## Computed gap between filled and empty levels and outward shift of the neighbours for point defects in crystals that contain oxygen

The table lists the calculated gap between filled and empty levels and outward shift of the neighbours of 13 point defects in crystals that contain oxygen, obtained with PBE in SIESTA 5.4.2.

\begin{tabular}{lrrrr}
\hline
crystal & crystal structure & defect & gap between filled and empty levels (eV) & mean outward shift of neighbours (Å) \\
\hline
HfO2 & P2\_1/c & Hf vacancy, cell of 23 atoms & 0.0 & 0.18 \\
MgZn3O4 & P-43m & Mg vacancy, cell of 31 atoms & 0.0 & 0.11 \\
W3MoO12 & P4 & W vacancy (site 2 of 3), cell of 31 atoms & 0.0 & 0.05 \\
TiSn3O8 & Cmmm & Sn vacancy (site 2 of 2), cell of 23 atoms & 0.0 & 0.15 \\
Ta3NbO10 & Amm2 & Ta vacancy (site 2 of 3), cell of 27 atoms & 0.0 & -0.12 \\
ZrO2 & P4\_2/nmc & Zr vacancy, cell of 23 atoms & 0.3 & 0.06 \\
WO3 & P-42\_1m & W vacancy, cell of 31 atoms & 0.4 & -0.29 \\
Zr2HfTiO8 & I-4 & O vacancy (4-fold site), cell of 23 atoms & 0.6 & -0.13 \\
MgZnO2 & P3m1 & O vacancy (next to 4 Mg), cell of 31 atoms & 0.6 & 0.00 \\
Hf2GeSnO8 & Cmm2 & O vacancy (site 3 of 4), cell of 23 atoms & 1.3 & -0.07 \\
WMoO6 & P2\_1 & Mo-on-W antisite (site 2 of 2), cell of 32 atoms & 1.5 & 0.00 \\
ZnH2O2 & – & O vacancy, sheet, cell of 34 atoms & 2.9 & -1.13 \\
P2O5 & Fdd2 & O vacancy (site 3 of 3), cell of 41 atoms & 3.9 & -0.25 \\
\hline
\end{tabular}

As a tendency, a smaller outward shift of the neighbours is found together with a larger gap between filled and empty levels. One exception is the Mo-on-W antisite in WMoO6, whose gap between filled and empty levels (1.5 eV) is larger than that of the W vacancy in WO3 (0.4 eV) while its outward shift of the neighbours (0.00 Å) is larger than that of the W vacancy in WO3 (-0.29 Å). The outward shift of the neighbours ranges from -1.13 Å for the O vacancy in ZnH2O2 to 0.18 Å for the Hf vacancy in HfO2. For the 3 crystals that contain zinc, the mean outward shift of the neighbours is -0.34 Å, compared with -0.04 Å for the rest.